The table lists the maximum atomic spin moment and density of states near the Fermi level of 9 films with (100) faces that contain palladium, calculated with PBE in VASP.

| crystal | crystal structure | film | max. spin moment of an atom (μB) | DOS within 0.2 eV of the Fermi level (states/eV per atom) |
|---|---|---|---|---|
| FeCoPd(100) | I4mm | 4.2 Å | 3.00 | 0.954 |
| FePd3(100) | Pmmn | 4.4 Å | 3.34 | 0.979 |
| Fe2Ni2Pd(100) | – | 7 Å, Pd at the surface | 2.92 | 1.050 |
| CoPd(100) | C2/m | 17.4 Å | 1.97 | 1.244 |
| CoNi3PdPt(100) | – | 13 Å, Pd at the surface | 1.95 | 1.399 |
| Pd2Pt2Ru(100) | – | 8 Å, Ru at the surface | 1.10 | 1.554 |
| Ni3PdPt(100) | – | 8 Å, Pd at the surface | 0.86 | 1.616 |
| NiPd2Pt2(100) | – | 8 Å, Ni at the surface | 0.92 | 1.742 |
| NiPdPt2(100) | – | 9 Å, Ni at the surface | 0.96 | 1.833 |

As a tendency, the maximum atomic spin moment was smaller for crystals with a higher density of states near the Fermi level. One exception was NiPdPt2(100): its density of states near the Fermi level was higher than that of Ni3PdPt(100) (1.833 states/eV per atom against 1.616 states/eV per atom), yet its maximum atomic spin moment was larger (0.96 μB against 0.86 μB).